For 9 crystals of the CdI2 type, the Fermi velocity and density of states near the Fermi level given here were obtained from PBEsol calculations carried out with FLEUR. Each structure entered these calculations after a prior relaxation with PBE. The mean atomic mass listed in the table is not a result of the calculations but follows directly from the chemical formula.

| crystal | mean Fermi velocity (×10⁵ m/s) | DOS within 0.2 eV of the Fermi level (states/eV per atom) | mean atomic mass (u) |
|---|---|---|---|
| Ta2N | 6.5 | 0.4 | 125 |
| Cu2Pt | 8.0 | 0.4 | 107 |
| Cu2Ir | 4.3 | 0.7 | 106 |
| Nb2C | 3.0 | 0.5 | 66 |
| MnFe2 | 2.7 | 1.3 | 56 |
| V2C | 2.0 | 0.5 | 38 |
| Al2Co | 4.5 | 0.6 | 38 |
| Sc2C | 2.1 | 0.9 | 34 |
| Na2F | 8.1 | 0.2 | 22 |

The Fermi velocity and the density of states near the Fermi level tend to move in opposite directions: where the Fermi velocity is higher, the density of states near the Fermi level is mostly lower. The tendency does not hold for every pair. Cu2Ir has the higher Fermi velocity (4.3 ×10⁵ m/s against 2.0 ×10⁵ m/s for V2C), yet its density of states near the Fermi level of 0.7 states/eV per atom is higher than that of V2C, at 0.5 states/eV per atom.